# Electron affinity and minimum direct gap of films with (100) faces

Below are 13 films with (100) faces with their electron affinity and minimum direct gap. All values were calculated in the unnamed code at the PBEsol level.

| crystal | crystal structure | film | electron affinity (eV) | minimum direct gap (eV) |
|---|---|---|---|---|
| ThSO(100) | P4/nmm | 5.9 Å | 2.960 | 2.4 |
| Sr2TaGaO6(100) | I4/m | 5.5 Å | 1.590 | 3.6 |
| SrB2C2(100) | I4/mcm | 10.8 Å | 3.502 | 1.5 |
| KAuS(100) | Cmcm | 15.7 Å | 2.478 | 1.9 |
| Ca4As2O(100) | I4/mmm | 4.5 Å | 2.151 | 1.1 |
| Sr2SO3(100) | – | 10 Å, S at the surface | 3.372 | 1.8 |
| Zn2GeSnAs4(100) | I-4 | 8.6 Å | 4.674 | 0.4 |
| AlGaInSb3(100) | Imm2 | 4.4 Å | 3.953 | 0.9 |
| BaAgSeF(100) | P4/nmm | 8.6 Å | 2.526 | 1.3 |
| Al2CuAgTe4(100) | I-42m | 9.1 Å | 4.404 | 0.6 |
| Ag3PSe4(100) | Pmn2_1 | 7.8 Å | 4.053 | 1.5 |
| SrCaTi2O6(100) | I-42m | 5.4 Å | 2.377 | 3.3 |
| In5As4P(100) | I-4 | 9.6 Å | 4.023 | 1.0 |

- In crystals whose minimum direct gap is larger, the electron affinity is mostly smaller.
- Against the trend, ThSO(100) has an electron affinity of 2.960 eV, larger than the 2.151 eV of Ca4As2O(100), even though its minimum direct gap of 2.4 eV is larger than the 1.1 eV of Ca4As2O(100).
- The largest electron affinity in the table is that of Zn2GeSnAs4(100) (4.674 eV), the smallest that of Sr2TaGaO6(100) (1.590 eV).